The table lists the maximum zone-centre phonon frequency without LO shift, transverse speed of sound and longitudinal speed of sound of 19 crystals that contain aluminium, calculated with GFN1-xTB in tblite.

| crystal | max. phonon at Γ, no LO shift (cm⁻¹) | transverse speed of sound (km/s) | longitudinal speed of sound (km/s) |
|---|---|---|---|
| AlB3AsP3 (P3m1) | 700.77 | 4.9 | 8.336 |
| Al3AsP2 (Cc) | 401.66 | 3.5 | 6.437 |
| Al5As2P3 (Cm) | 403.04 | 3.4 | 6.275 |
| Al5As2P3 (Imm2) | 417.19 | 3.4 | 6.263 |
| Al8As5P3 (Amm2) | 411.25 | 3.1 | 5.807 |
| Al3As2P (Cmc2_1) | 404.69 | 3.1 | 5.724 |
| Al3As2P (I-4m2) | 400.66 | 3.1 | 5.714 |
| Al3In2P5 (R3m) | 403.03 | 3.0 | 5.744 |
| Al2GaIn2P5 (Cm) | 397.28 | 3.0 | 5.641 |
| Al4SbAsP2 (I-42m) | 394.13 | 2.9 | 5.640 |
| Al2GaAs2P (I-4m2) | 389.26 | 2.9 | 5.324 |
| Al6As5P (Pm) | 405.78 | 2.8 | 5.435 |
| AlGa2In3P6 (Cm) | 387.34 | 2.8 | 5.289 |
| AlGa2In3P6 (P31m) | 383.42 | 2.8 | 5.295 |
| Al5BAs6 (Pmm2) | 555.82 | 2.8 | 5.366 |
| AlGa4As4P (Cm) | 336.14 | 2.6 | 4.612 |
| Al3Ga4As7 (Cm) | 339.70 | 2.5 | 4.668 |
| AlIn2As2P5 (R3m) | 438.47 | 2.0 | 4.107 |
| Al2Ga4SbAs5 (P3m1) | 333.77 | 2.0 | 4.216 |

At 8.336 km/s, the longitudinal speed of sound of AlB3AsP3 is the highest in the set. That of AlIn2As2P5, 4.107 km/s, is the lowest. Where the longitudinal speed of sound is higher, the transverse speed of sound is usually higher as well. The tendency does not hold for Al3In2P5 and Al3As2P (I-4m2). Although Al3In2P5 has the higher longitudinal speed of sound, 5.744 km/s compared with 5.714 km/s, its transverse speed of sound of 3.0 km/s is lower than the 3.1 km/s of Al3As2P (I-4m2). The tendency also fails for Al6As5P relative to Al2GaAs2P. With a higher longitudinal speed of sound of 5.435 km/s compared with 5.324 km/s, Al6As5P nevertheless shows a lower transverse speed of sound, 2.8 km/s against 2.9 km/s.